Below are 9 crystals that contain germanium with their density, bulk modulus and Poisson's ratio, each calculated with SevenNet-l3i5+D3(BJ) using SevenNet.

```json
[
  {"crystal": "Zn4SiGeO8 (I-4)", "density (g/cm³)": 4.865, "bulk modulus (GPa)": 124.77, "Poisson's ratio": 0.3566},
  {"crystal": "In2SiGeO7 (Cm)", "density (g/cm³)": 5.269, "bulk modulus (GPa)": 129.30, "Poisson's ratio": 0.3274},
  {"crystal": "Mg2SiGeN4 (Pc)", "density (g/cm³)": 3.805, "bulk modulus (GPa)": 164.78, "Poisson's ratio": 0.2672},
  {"crystal": "Ti2NiPtGe2 (P-4m2)", "density (g/cm³)": 8.614, "bulk modulus (GPa)": 170.57, "Poisson's ratio": 0.3679},
  {"crystal": "ZnCdGe2O6 (R3)", "density (g/cm³)": 6.782, "bulk modulus (GPa)": 184.36, "Poisson's ratio": 0.2964},
  {"crystal": "NbRhGe (half-Heusler)", "density (g/cm³)": 8.517, "bulk modulus (GPa)": 180.94, "Poisson's ratio": 0.4134},
  {"crystal": "Hf2SiGeO8 (I-4)", "density (g/cm³)": 8.055, "bulk modulus (GPa)": 235.41, "Poisson's ratio": 0.3250},
  {"crystal": "HfGeO4 (P2/c)", "density (g/cm³)": 7.124, "bulk modulus (GPa)": 176.04, "Poisson's ratio": 0.3646},
  {"crystal": "ZrGeO4 (Cmmm)", "density (g/cm³)": 5.547, "bulk modulus (GPa)": 213.49, "Poisson's ratio": 0.2966}
]
```

As a rule, the density is higher where the Poisson's ratio is higher, with some exceptions. Zn4SiGeO8 runs against this trend. Its Poisson's ratio is higher than that of ZnCdGe2O6 (0.3566 against 0.2964), yet its density is lower (4.865 g/cm³ against 6.782 g/cm³).